For 11 crystals that contain indium we calculated the density, elastic constant C11, longitudinal speed of sound and volume per atom with MACE-MPA-0, using MACE, and collected the results in the table below.

<table>
<tr><th>crystal</th><th>structure</th><th>density (g/cm³)</th><th>C11 (GPa)</th><th>longitudinal speed of sound (km/s)</th><th>volume per atom (Å³)</th></tr>
<tr><td>LaIn3</td><td>Cu3Au type</td><td>7.3</td><td>80.01</td><td>3.5</td><td>27.528</td></tr>
<tr><td>InNiAuSn</td><td>P3m1</td><td>10.0</td><td>113.05</td><td>3.5</td><td>20.356</td></tr>
<tr><td>Sc3InB</td><td>Pm-3m</td><td>4.3</td><td>151.38</td><td>5.6</td><td>20.124</td></tr>
<tr><td>Ga2InBSb4</td><td>P3m1</td><td>5.5</td><td>78.66</td><td>3.9</td><td>28.331</td></tr>
<tr><td>Li3InB</td><td>Pm-3m</td><td>3.0</td><td>82.76</td><td>4.1</td><td>16.322</td></tr>
<tr><td>In3Te4</td><td>Fd-3m</td><td>5.8</td><td>45.95</td><td>3.0</td><td>34.806</td></tr>
<tr><td>In4CoAu</td><td>R-3m</td><td>9.0</td><td>110.06</td><td>3.5</td><td>22.114</td></tr>
<tr><td>Ti3InN4</td><td>Pm-3m</td><td>6.2</td><td>447.46</td><td>8.2</td><td>10.543</td></tr>
<tr><td>AgInTe2</td><td>P-4m2</td><td>5.7</td><td>52.90</td><td>3.0</td><td>35.076</td></tr>
<tr><td>In2CdS4</td><td>I-4</td><td>4.1</td><td>39.93</td><td>3.6</td><td>26.973</td></tr>
<tr><td>InAlN2</td><td>P3m1</td><td>5.4</td><td>232.49</td><td>6.6</td><td>13.152</td></tr>
</table>

Across the table, a higher elastic constant C11 tends to go with a smaller volume per atom. InNiAuSn and Li3InB go against this tendency. InNiAuSn has the higher elastic constant C11 of the two (113.05 GPa against 82.76 GPa), yet its volume per atom (20.356 Å³) is larger than that of Li3InB (16.322 Å³).